# Computed effective electron mass and minimum direct gap of selected crystals of four elements

The effective electron mass and minimum direct gap of 18 crystals of four elements were calculated with LAK, using VASP, and are collected in the table. The calculations used structures previously relaxed with r2SCAN.

```
crystal	structure	electron mass (mₑ)	minimum direct gap (eV)
Na3LiZn2S4	Imm2	0.28	2.493
Al3Ga2As4P	Imm2	0.24	2.032
LaLuSc2O6	P-3m1	0.94	3.612
Sc2In2As3F3	C2	0.24	0.729
BaHgGeSe4	Ama2	0.47	1.816
La4SeS3O4	Cm	0.61	2.451
K2NbSbO6	Pmm2	0.27	2.469
LaTaPb2O6	C2/m	0.39	2.567
LaHfNO2	I2_12_12_1	0.68	3.394
LuYAl2O6	R3	0.53	5.120
Cs2RbAsBr6	Fm-3m	0.51	3.232
ZrSi2GeO8	Pm	0.80	2.232
Ge2SnTe2Se	P3m1	0.22	0.761
AlGa2BSb4	Cm	0.22	0.436
AlGaIn2N4	I-4	0.17	1.697
HfSi2GeO8	P2	0.52	4.734
ZrHf2TiO8	C222	1.01	3.575
AlTlCdTe4	I-4	0.36	0.979
```

Crystals with a larger effective electron mass tend to have a larger minimum direct gap. ZrSi2GeO8 and Cs2RbAsBr6 depart from this tendency. ZrSi2GeO8 has the larger effective electron mass (0.80 mₑ against 0.51 mₑ), yet its minimum direct gap (2.232 eV) is smaller than that of Cs2RbAsBr6 (3.232 eV). With 1.01 mₑ, ZrHf2TiO8 shows the largest effective electron mass of the crystals listed, whereas AlGaIn2N4 shows the smallest effective electron mass, 0.17 mₑ.

These calculations do not settle whether all the crystals considered can be made, and several exist only on paper.